# Density and lattice parameter a across crystals of space group R-3m that contain rhodium

Listed are 9 crystals of space group R-3m that contain rhodium with their density and lattice parameter a, as calculated with PET-MAD-S 1.6 in UPET.

| crystal | density (g/cm³) | a (Å) |
|---|---|---|
| CuRhO2 | 7.039 | 3.087 |
| Al2Cu3Rh3 | 8.710 | 4.218 |
| Li2Ga4PtRh | 8.805 | 4.283 |
| NaRhO2 | 6.173 | 3.105 |
| KRhO2 | 5.771 | 3.189 |
| AlGaRh2 | 9.414 | 4.225 |
| PdRh | 12.146 | 2.729 |
| PtRh | 16.996 | 2.754 |
| LiRhO2 | 6.315 | 3.033 |

The density and the lattice parameter a show no clear relation in this table. The largest lattice parameter a is found for Li2Ga4PtRh and the smallest lattice parameter a for PdRh, at 4.283 Å and 2.729 Å.